All values in the table are calculated. They cover the density, mean nearest-neighbour distance and minimum optical phonon frequency of 8 crystals of space group Fd-3m and come from MACE-MPA-0 runs in MACE.

```
crystal   density (g/cm³)  mean nearest-neighbour distance (Å)  min. optical phonon at Γ (cm⁻¹)
NaIn                  4.4                                3.226                               91
LiIn                  5.0                                2.978                              128
Co3Se4                6.7                                2.321                               92
NaTe2O6               4.3                                2.131                              -48
Lu2Hf2O7              9.7                                2.115                              -34
Nb2Hg2O7              7.7                                2.087                             -133
Cd2As2O7              6.6                                1.963                               86
Si2Bi2O7              7.9                                1.948                              -62
```

The mean nearest-neighbour distance generally follows the minimum optical phonon frequency: where one is higher, the other is usually larger. The tendency does not hold for Cd2As2O7 against NaTe2O6: the minimum optical phonon frequency is higher for Cd2As2O7 (86 cm⁻¹ against -48 cm⁻¹), whereas its mean nearest-neighbour distance is smaller (1.963 Å against 2.131 Å). Averaged over the 5 crystals that contain oxygen, the minimum optical phonon frequency is -38 cm⁻¹. For the others it is 104 cm⁻¹.

The phonon frequencies below give imaginary modes as negative values. Such a mode means the structure cannot be stable in this form.